**Films with (110) faces: electron affinity, band gap and ionisation energy**

Below are electron affinity, band gap and ionisation energy of 8 films with (110) faces. All values were calculated in GPAW with RPBE. The crystal structures had been relaxed with PBE before these calculations.

\begin{tabular}{lrrrrr}
\hline
crystal & crystal structure & film & electron affinity (eV) & band gap (eV) & ionisation energy (eV) \\
\hline
SnPbTe2(110) & P4/mmm & 19.4 Å & 3.49 & 0.7 & 4.173 \\
SiSn(110) & zinc blende & 8.6 Å, H-capped & 3.17 & 1.3 & 4.488 \\
Si(110) & Ia-3 & 7.1 Å, H-capped & 3.50 & 1.2 & 4.652 \\
AlAs(110) & zinc blende & 22.3 Å & 4.07 & 1.0 & 5.115 \\
ZrSnSe4(110) & Imma & 8.2 Å & 5.28 & 0.4 & 5.652 \\
BN(110) & zinc blende & 3.8 Å & 5.57 & 0.5 & 6.104 \\
BeS(110) & zinc blende & 8.6 Å & 1.68 & 4.7 & 6.412 \\
ZrTiO4(110) & Pmc2\_1 & 3.6 Å & 3.58 & 3.5 & 7.121 \\
\hline
\end{tabular}

As the band gap rises, the electron affinity mostly falls. The trend does not hold for ZrTiO4(110) and SnPbTe2(110). ZrTiO4(110) has the larger band gap, 3.5 eV against 0.7 eV, but its electron affinity is larger, 3.58 eV against 3.49 eV. Mean band gap: 0.8 eV for the 3 crystals that contain tin, 2.2 eV for the rest.